Here you find 13 crystals of space group P4/nmm with their density of states near the Fermi level and mean nearest-neighbour distance, each calculated with PBEsol in Quantum ESPRESSO 7.5.

```
crystal   DOS within 0.2 eV of the Fermi level (states/eV per atom)  mean nearest-neighbour distance (Å)
LaFePS                                                         0.55                               2.5160
NiRu2                                                          1.23                               2.5499
TaPtGe                                                         0.66                               2.5975
LaPd2Sb2                                                       0.36                               2.7797
TiPdSi                                                         0.73                               2.5687
HfGeS                                                          0.15                               2.6238
SrAg2As2                                                       0.29                               2.7456
LaIr2Si2                                                       0.60                               2.5839
LiCoAs                                                         0.72                               2.4343
LaRuSi                                                         0.72                               2.6340
TaNbC2                                                         0.34                               2.2114
RuWN                                                           0.68                               2.2947
CaTi2Pb2                                                       1.69                               2.9087
```

The mean nearest-neighbour distance is largest for CaTi2Pb2, at 2.9087 Å, and smallest for TaNbC2, at 2.2114 Å. The mean nearest-neighbour distance and the density of states near the Fermi level show no clear relation in this table.